Calculated product of resistivity and mean free path, density, Drude plasma energy and volume per atom of crystals of space group I4/mmm

The values in the table below are the product of resistivity and mean free path, density, Drude plasma energy and volume per atom of 11 crystals of space group I4/mmm, calculated with PBE using VASP.

\begin{tabular}{lrrrr}
\hline
crystal & resistivity × mean free path (×10⁻¹⁶ Ω m²) & density (g/cm³) & Drude plasma energy (eV) & volume per atom (Å³) \\
\hline
LuOs2Si2 & 11.70 & 12.269 & 4.69 & 16.55 \\
BaRu2Bi2 & 38.43 & 9.467 & 2.24 & 26.57 \\
NbNi3 & 13.65 & 9.019 & 4.07 & 12.38 \\
Ni3Cu & 7.93 & 8.942 & 5.28 & 11.12 \\
Zr2TaC3 & 13.22 & 8.934 & 5.28 & 12.37 \\
BaRh2B2 & 30.63 & 6.865 & 2.93 & 17.65 \\
LaNi2B2C & 12.01 & 6.817 & 4.57 & 11.77 \\
Zr2VN3 & 10.53 & 6.720 & 5.63 & 11.34 \\
YNi2P2 & 15.54 & 6.295 & 4.09 & 14.15 \\
LaMn2Si2 & 17.44 & 5.924 & 3.26 & 17.09 \\
CsO2 & 15.50 & 3.740 & 1.64 & 24.40 \\
\hline
\end{tabular}

- The volume per atom and the Drude plasma energy broadly run against each other here, so that a larger volume per atom usually comes with a lower Drude plasma energy.
- Not every pair fits, though. LuOs2Si2 has a volume per atom of 16.55 Å³ and NbNi3 one of 12.38 Å³, so LuOs2Si2 is the one with the larger volume per atom, and still its Drude plasma energy of 4.69 eV is higher than the 4.07 eV of NbNi3.
- Zr2VN3 comes out with the highest Drude plasma energy in the table (5.63 eV), and CsO2 with the lowest Drude plasma energy (1.64 eV).

As is usual for PBE, the volumes are likely slightly too large and the densities therefore slightly too low.